## Computed distance to the site's neighbours and change in volume per atom of point defects in crystals that contain hafnium

For 9 point defects in crystals that contain hafnium, we calculated the distance to the site's neighbours and change in volume per atom with PET-MAD-S 1.6 in UPET, and the results are collected below.

| crystal | crystal structure | defect | mean distance to neighbours (Å) | change in volume (%) |
|---|---|---|---|---|
| Zr2Hf3N5 | Immm | 20% C | 2.2788 | 1.706 |
| HfWO4 | Cmmm | 25% Sb, −1% biaxial strain in the (001) plane | 2.2356 | 3.191 |
| Zr2Hf2CN3 | R-3m | 16.7% O | 2.3731 | 0.113 |
| HfNb2 | P-3m1 | 8.33% Mn | 3.0176 | -1.590 |
| HfNbC2 | R-3m | N-doped, cell of 28 atoms | 2.3016 | -0.201 |
| ZrHf3N4 | Pm-3m | Sn-doped, cell of 32 atoms | 2.2190 | 0.183 |
| Zr3Hf | P6_3/mmc | 16.7% Na | 3.2184 | -0.346 |
| HfNbSi2O8 | I-4m2 | Ge-doped, cell of 36 atoms | 1.7247 | 1.322 |
| ZrHfSbAs | P6_3mc | Ti-doped, cell of 32 atoms | 2.7538 | -0.861 |

- In this set, HfNb2 with 8.33% Mn has the smallest change in volume per atom, at -1.590 %, and HfWO4 with 25% Sb the largest change in volume per atom, at 3.191 %.
- Broadly speaking, crystals whose distance to the site's neighbours is larger mostly have a smaller change in volume per atom.
- Comparing Zr2Hf3N5 with 20% C and Sn-doped ZrHf3N4 shows an exception. The distance to the site's neighbours is larger for Zr2Hf3N5 with 20% C (2.2788 Å) than for Sn-doped ZrHf3N4 (2.2190 Å). The change in volume per atom, however, is larger for Zr2Hf3N5 with 20% C (1.706 %) than for Sn-doped ZrHf3N4 (0.183 %).
- HfWO4 with 25% Sb and Sn-doped ZrHf3N4 have almost the same distance to the site's neighbours (2.2356 Å and 2.2190 Å), but their change in volume per atom differs clearly: 3.191 % against 0.183 %.